# Crystals that contain carbon: calculated longitudinal speed of sound, shear modulus and bulk modulus

Here are the longitudinal speed of sound, shear modulus and bulk modulus I calculated for 17 crystals that contain carbon, using MACE-MPA-0 as implemented in MACE 0.3.16.

\begin{tabular}{lrrrr}
\hline
crystal & structure & longitudinal speed of sound (km/s) & shear modulus (GPa) & bulk modulus (GPa) \\
\hline
Ga4C & R-3m & 3.52 & 16 & 40 \\
InBiC3N6 & R3c & 4.58 & 16 & 66 \\
Zr3C & R-3c & 5.34 & 43 & 122 \\
Mn4C3O & R-3m & 5.48 & 63 & 96 \\
Li6SeC & P-6m2 & 5.58 & 18 & 41 \\
LaScCO & R3m & 5.83 & 62 & 112 \\
Ta2Nb2SiC3 & R3m & 6.04 & 95 & 237 \\
Ta2Nb4C3 & Cm & 6.12 & 99 & 250 \\
NbSiC2 & P3m1 & 6.44 & 46 & 136 \\
Zr2Hf2CN3 & P3m1 & 6.59 & 141 & 249 \\
Sc3InC & Pm-3m & 6.73 & 83 & 100 \\
TiNbSiC & R3m & 6.79 & 68 & 163 \\
Ta2VC3 & P-3m1 & 7.09 & 199 & 328 \\
Nb2V2CN3 & Imm2 & 8.01 & 106 & 309 \\
Sc2C3N6 & C2/m & 8.74 & 52 & 142 \\
TiV2Si2C5 & R3m & 8.82 & 76 & 197 \\
Ti4V4CN7 & Amm2 & 8.84 & 141 & 264 \\
\hline
\end{tabular}

No crystal in the table has a longitudinal speed of sound above that of Ti4V4CN7, which is 8.84 km/s, or below that of Ga4C, which is 3.52 km/s. The bulk modulus and the longitudinal speed of sound broadly go together here, so that a higher bulk modulus usually comes with a higher longitudinal speed of sound. An example that does not follow the pattern is Ta2Nb4C3, whose bulk modulus of 250 GPa exceeds the 142 GPa of Sc2C3N6, while the longitudinal speed of sound of Ta2Nb4C3 (6.12 km/s) is lower than that of Sc2C3N6 (8.74 km/s). If you separate out the 4 crystals that contain vanadium, their mean longitudinal speed of sound is 8.19 km/s, against 5.98 km/s for the remaining ones.